Here 8 point defects in crystals that contain phosphorus are set out with their distance to the site's neighbours and change in volume per atom. None of these figures is measured: each was computed with HSE06 in the unnamed code.

| crystal | crystal structure | defect | mean distance to neighbours (Å) | change in volume (%) |
|---|---|---|---|---|
| CdGeP2 | I-42d | Te-doped, cell of 40 atoms | 2.77 | 1.2 |
| Hg2SiGeP4 | I-4 | Te-doped, cell of 40 atoms | 2.76 | 2.7 |
| InP | wurtzite | 12.5% Sb | 2.74 | 4.1 |
| MoP2 | Cmc2_1 | 25% Ag | 2.72 | 6.5 |
| ZnSnP2 | I-42d | Pb-doped, cell of 40 atoms | 2.59 | 0.5 |
| SrPdP | P6_3/mmc | As-doped, cell of 24 atoms | 2.48 | 1.0 |
| In4CdP4S | R3m | Ge-doped, cell of 40 atoms | 2.44 | −0.5 |
| ZnAlPS | R3m | Ga-doped, cell of 64 atoms | 2.39 | 0.2 |

- The change in volume per atom is largest for MoP2 with 25% Ag (6.5 %) and smallest for Ge-doped In4CdP4S (−0.5 %).
- Crystals with a larger distance to the site's neighbours tend, on the whole, to have a larger change in volume per atom as well.
- This does not hold for every pair. Although the distance to the site's neighbours of Te-doped CdGeP2 (2.77 Å) is larger than that of MoP2 with 25% Ag (2.72 Å), the change in volume per atom of Te-doped CdGeP2 is smaller: 1.2 % against 6.5 %.